Calculated Poisson's ratio and mean nearest-neighbour distance of crystals of space group Cmcm

Listed below are the Poisson's ratio and mean nearest-neighbour distance of 7 crystals of space group Cmcm. None of the values is taken from experiment: each was calculated with PBEsol, with SIESTA 5.4.2 used for the runs.

| crystal | Poisson's ratio | mean nearest-neighbour distance (Å) |
|---|---|---|
| Si | 0.2605 | 2.3491 |
| BiCN2F | 0.2781 | 1.7157 |
| MoO3 | 0.2931 | 1.7862 |
| Na2SnO3 | 0.3050 | 2.0896 |
| Na2PdAs2 | 0.3150 | 2.7319 |
| WO3 | 0.3253 | 1.8211 |
| LaCN2F | 0.3259 | 1.7806 |

Of the crystals listed, Na2PdAs2 has the largest mean nearest-neighbour distance (2.7319 Å), while BiCN2F has the smallest mean nearest-neighbour distance (1.7157 Å). If the crystals are sorted by mean nearest-neighbour distance, the values of Poisson's ratio show no recognisable trend.